## Table: outward shift of the neighbours and maximum shift of a host atom of zinc vacancies in crystals that contain oxygen

We look at 19 zinc vacancies in crystals that contain oxygen. Their outward shift of the neighbours and maximum shift of a host atom were calculated with MACE-MPA-0. The code was MACE.

```
crystal     crystal structure                                                                 defect  mean outward shift of neighbours (Å)  max. shift of a host atom (Å)
Zn2Al3GaO8               R-3m                                           Zn vacancy, cell of 27 atoms                                  0.09                          0.095
Mg2ZnCdO4                P3m1                                           Zn vacancy, cell of 31 atoms                                  0.19                          0.362
Zn3GaInO6                 R3m                             Zn vacancy (site 2 of 3), cell of 32 atoms                                  0.25                          0.297
ZnCdO2                   P3m1                             Zn vacancy (site 3 of 3), cell of 35 atoms                                  0.41                          0.416
Mg2Zn3O5                I-4m2                             Zn vacancy (site 1 of 2), cell of 49 atoms                                  0.24                          0.271
MgZnGe2O6                  R3                                           Zn vacancy, cell of 39 atoms                                  0.08                          0.176
Zn2GeSnO6                  R3                             Zn vacancy (site 2 of 2), cell of 39 atoms                                  0.09                          0.154
MgZnO2                    R3m                             Zn vacancy (site 1 of 2), cell of 31 atoms                                  0.15                          0.287
MgZnSiO4                 Imma                                           Zn vacancy, cell of 27 atoms                                  0.07                          0.148
Zn5CdO6                  P3m1                             Zn vacancy (site 2 of 5), cell of 35 atoms                                  0.27                          0.418
Zn2Ni3O8               P6_3mc                             Zn vacancy (4-fold site), cell of 25 atoms                                  0.01                          0.030
ZnSiO3                   C2/m                                           Zn vacancy, cell of 29 atoms                                  0.13                          0.291
ZnO                  P4_2/mnm                                           Zn vacancy, cell of 31 atoms                                  0.22                          0.296
ZnBe3O4                 I-42m  Zn vacancy, +0.5% biaxial strain in the (001) plane, cell of 31 atoms                                  0.09                          0.103
MgZn7O8                    Cm                             Zn vacancy (site 1 of 5), cell of 31 atoms                                  0.19                          0.291
MgZn4O5                   I-4                                           Zn vacancy, cell of 29 atoms                                  0.20                          0.215
Mg2Zn5O7                  R3m                             Zn vacancy (site 3 of 5), cell of 41 atoms                                  0.20                          0.263
Zn2CdO3                  P3m1                             Zn vacancy (site 3 of 4), cell of 35 atoms                                  0.27                          0.284
MgZn2O3                  Pmm2                             Zn vacancy (site 1 of 3), cell of 23 atoms                                  0.18                          0.256
```

Outward shift of the neighbours and maximum shift of a host atom tend to go together. Where the outward shift of the neighbours is larger, the maximum shift of a host atom is usually larger too. Compare the Zn vacancy in Zn2CdO3 with the Zn vacancy in Mg2ZnCdO4. The Zn vacancy in Zn2CdO3 has the larger outward shift of the neighbours: 0.27 Å against 0.19 Å. Its maximum shift of a host atom is smaller, though: 0.284 Å against 0.362 Å.

The Zn vacancy in MgZn4O5 and the Zn vacancy in ZnSiO3 are another exception. The outward shift of the neighbours of the Zn vacancy in MgZn4O5 is larger, 0.20 Å against 0.13 Å. Yet its maximum shift of a host atom is smaller: 0.215 Å against 0.291 Å. The largest outward shift of the neighbours in the table belongs to the Zn vacancy in ZnCdO2. The smallest belongs to the Zn vacancy in Zn2Ni3O8.